# Work function and density of states near the Fermi level in a set of films with (11-20) faces

The table below lists the work function and density of states near the Fermi level of 9 films with (11-20) faces, all calculated with PBE+D3(BJ) in VASP. The structures we used were relaxed beforehand with a different method, PBE.

| crystal | crystal structure | film | work function (eV) | DOS within 0.2 eV of the Fermi level (states/eV per atom) |
|---|---|---|---|---|
| Si3C(11-20) | P3m1 | 5.1 Å | 5.14 | 0.478 |
| SiGe2C(11-20) | P3m1 | 5.4 Å | 4.97 | 0.597 |
| CaSi2(11-20) | R-3m | 9.7 Å | 3.64 | 0.346 |
| Bi(11-20) | R-3m | 13.7 Å | 4.04 | 0.312 |
| Ge2SnPb(11-20) | P3m1 | 6.7 Å | 4.68 | 0.498 |
| SnGeSiC(11-20) | P3m1 | 5.6 Å | 4.88 | 0.361 |
| Ca2N(11-20) | R-3m | 5.4 Å | 2.41 | 0.628 |
| GaInP2(11-20) | R-3m | 7.6 Å | 4.85 | 0.293 |
| InBP2(11-20) | P3m1 | 5.5 Å | 4.94 | 0.307 |

Knowing the work function of a crystal in this table does not tell us much about its density of states near the Fermi level. Looking at the density of states near the Fermi level, the two ends are Ca2N(11-20) (0.628 states/eV per atom) and GaInP2(11-20) (0.293 states/eV per atom).